### Calculated distance to the site's neighbours and change in volume per atom of point defects in crystals that contain tungsten

The table lists the distance to the site's neighbours and change in volume per atom of 14 point defects in crystals that contain tungsten, calculated with PET-OMat-S in UPET 0.3.1.

\begin{tabular}{lrrrr}
\hline
crystal & crystal structure & defect & mean distance to neighbours (Å) & change in volume (\%) \\
\hline
W2Mo3Si3 & Ibam & 16.7\% Bi & 2.7371 & 6.7 \\
YTaW4 & F-43m & Mo-doped, cell of 24 atoms & 3.2031 & -0.4 \\
WSi2 & I4/mmm & 20\% V & 2.5875 & -1.0 \\
AlWMo2 & Heusler & 12.5\% Hg & 2.7838 & 1.1 \\
W5Mo & Cmmm & 20\% Ta & 2.7976 & 1.8 \\
TiTaW2Mo4 & R-3m & Hf-doped, cell of 32 atoms & 2.7881 & 0.8 \\
TiAl4W & I-4m2 & Nb-doped, cell of 24 atoms & 2.8441 & 0.3 \\
W2As3 & C2/m & 5.56\% Si & 2.5553 & -0.5 \\
Zr2WMoO10 & Cm & 5\% N & 1.8437 & 1.5 \\
WSiGe & I4mm & Ti-doped, cell of 27 atoms & 2.6864 & 0.3 \\
W & bcc & 12.5\% Nb & 2.7715 & 1.4 \\
Ta2W2Si7Ge & Cm & As-doped, cell of 48 atoms & 2.6995 & 0.0 \\
TaW & Cmmm & 12.5\% Fe & 2.7721 & -1.8 \\
Nb4WCN4 & P3m1 & S-doped, cell of 40 atoms & 2.3660 & 2.2 \\
\hline
\end{tabular}

No consistent trend connects the change in volume per atom with the distance to the site's neighbours in this table. Of all entries, the largest change in volume per atom belongs to W2Mo3Si3 with 16.7% Bi (6.7 %) and the smallest change in volume per atom to TaW with 12.5% Fe (-1.8 %).